## Summary of computed Fermi velocity and minimum optical phonon frequency for crystals that contain germanium

The table lists the Fermi velocity and minimum optical phonon frequency of 11 crystals that contain germanium, calculated with LDA in GPAW.

| crystal | structure | mean Fermi velocity (×10⁵ m/s) | min. optical phonon at Γ (cm⁻¹) |
|---|---|---|---|
| Fe2CoGe | F-43m | 3.4 | 223.8 |
| WSiGe | I4mm | 5.0 | 187.4 |
| PtGe2 | fluorite | 7.4 | 168.0 |
| MnCrGe2 | Heusler | 3.1 | 146.7 |
| NaGe2 | CdI2 type | 5.2 | 119.2 |
| YGe | Cmcm | 4.6 | 110.5 |
| TiTaGe2 | Amm2 | 5.7 | 94.9 |
| ZrHfGe2 | P4/mmm | 4.3 | 86.0 |
| Ge3C | R3m | 4.5 | 77.5 |
| TaGe | P6_3/mmc | 4.3 | 37.9 |
| Ge3Pb | P3m1 | 4.7 | 32.0 |

With 7.4 ×10⁵ m/s, PtGe2 showed the highest Fermi velocity of all entries. At the other end, the Fermi velocity of MnCrGe2 was 3.1 ×10⁵ m/s. Within this table, the minimum optical phonon frequency could not be predicted from the Fermi velocity.